This table holds calculated band gaps for 11 crystals of three elements. The calculations used PBEsol and were run in FLEUR. Unlike the other columns, the mean atomic mass follows from the formula alone and needs no calculation.

| crystal | structure | mean atomic mass (u) | band gap (eV) |
|---|---|---|---|
| FeCo2Pd | I4/mmm | 70 | 0.00 |
| Cu7AgO4 | C2/m | 51 | 0.53 |
| MgZnO2 | Pmn2_1 | 30 | 1.72 |
| CoPtB2 | Pmn2_1 | 69 | 0.00 |
| LuScF6 | P2/m | 42 | 5.05 |
| SrTiO3 | Amm2 | 37 | 1.89 |
| Al3Cu2Ag | P4/mmm | 53 | 0.00 |
| AlCuSe2 | I-42d | 62 | 0.92 |
| LaNbO4 | Cmmm | 49 | 2.00 |
| K2NaAs | P6_3/mmc | 44 | 0.21 |
| La2CuO4 | I4/mmm | 58 | 0.00 |

Where the mean atomic mass is higher, the band gap is mostly smaller. An exception to this is LuScF6. Its mean atomic mass (42 u) is higher than that of MgZnO2 (30 u), yet its band gap (5.05 eV) is larger than the 1.72 eV of MgZnO2.